Here you find 14 crystals that contain yttrium, each with its elastic constant C13, linear thermal expansion coefficient at 300 K, minimum optical phonon frequency and maximum zone-centre phonon frequency without LO shift. These numbers come from PET-OMAD-S calculations run in UPET 0.3.1.

```
crystal           C13 (GPa)  linear thermal expansion at 300 K (×10⁻⁶/K)  min. optical phonon at Γ (cm⁻¹)  max. phonon at Γ, no LO shift (cm⁻¹)
YNi2B2C (I4/mmm)     132.35                                            6                              146                               1261.88
YTaO4 (I4_1/amd)      85.55                                            4                               75                                914.74
YCuO2 (P6_3/mmc)      89.21                                            2                               59                                726.57
YSc2N3 (P-3m1)        87.11                                            9                              152                                632.91
YCo2B2 (I4/mmm)       84.54                                            8                              161                                600.06
Y3GaN4 (P-4m2)       113.47                                            2                               91                                599.64
YGaN2 (P-4m2)        106.49                                            3                              159                                590.97
YScN2 (R3m)           92.17                                            3                              118                                587.51
Y2O3 (P-3m1)          98.82                                           12                              139                                497.96
YRu2Ge2 (I4/mmm)     107.27                                            9                              108                                292.66
KYS2 (R-3m)           24.09                                           16                              102                                265.84
YTe (WC type)         48.52                                           10                              164                                186.28
CsYTe2 (R-3m)         19.76                                           17                               54                                175.62
YAu2 (I4/mmm)         78.00                                           14                               81                                173.65
```

In most cases, the crystal with the higher maximum zone-centre phonon frequency without LO shift has the smaller linear thermal expansion coefficient at 300 K. An exception: YNi2B2C has a maximum zone-centre phonon frequency without LO shift of 1261.88 cm⁻¹ and Y3GaN4 one of 599.64 cm⁻¹, so the maximum zone-centre phonon frequency without LO shift of YNi2B2C is higher. Even so, the linear thermal expansion coefficient at 300 K of YNi2B2C (6 ×10⁻⁶/K) is larger than that of Y3GaN4 (2 ×10⁻⁶/K). Among the entries, 4 crystals contain nitrogen. Their linear thermal expansion coefficient at 300 K averages 4 ×10⁻⁶/K, and that of the other crystals 10 ×10⁻⁶/K.